Crystals that contain tin compared by bulk modulus and Grüneisen parameter

The table below lists the bulk modulus and Grüneisen parameter of 12 crystals that contain tin, all calculated with PBEsol in VASP 6.6.1.

```
crystal	structure	bulk modulus (GPa)	Grüneisen parameter at 300 K
RhSn	NiAs type	151	1.3
LuAuSn	half-Heusler	96	1.7
NiSn	P6/mmm	127	1.9
Sc3SnC	Pm-3m	109	1.3
ZrNiSn	half-Heusler	135	1.6
Si7Sn	Amm2	83	0.4
SnC	zinc blende	134	0.9
SnC	wurtzite	135	0.9
GeSnPb2	P-4m2	38	0.4
ZnPt6Sn	Fm-3m	238	2.7
Si3Sn	R3m	74	0.6
SiSn	P-6m2	62	0.5
```

Crystals with a higher bulk modulus tend to have a larger Grüneisen parameter as well. Compare SnC (wurtzite) and LuAuSn: the bulk modulus is higher for SnC (wurtzite) (135 GPa, against 96 GPa), while the Grüneisen parameter is smaller (0.9, against 1.7). RhSn and NiSn also go against the trend. Although RhSn has the higher bulk modulus of the two (151 GPa versus 127 GPa), the Grüneisen parameter of RhSn is smaller: 1.3, compared with 1.9 for NiSn. The 3 crystals that contain silicon have a mean bulk modulus of 73 GPa, while the rest average 129 GPa. The highest bulk modulus belongs to ZnPt6Sn (238 GPa), while GeSnPb2 has the lowest (38 GPa).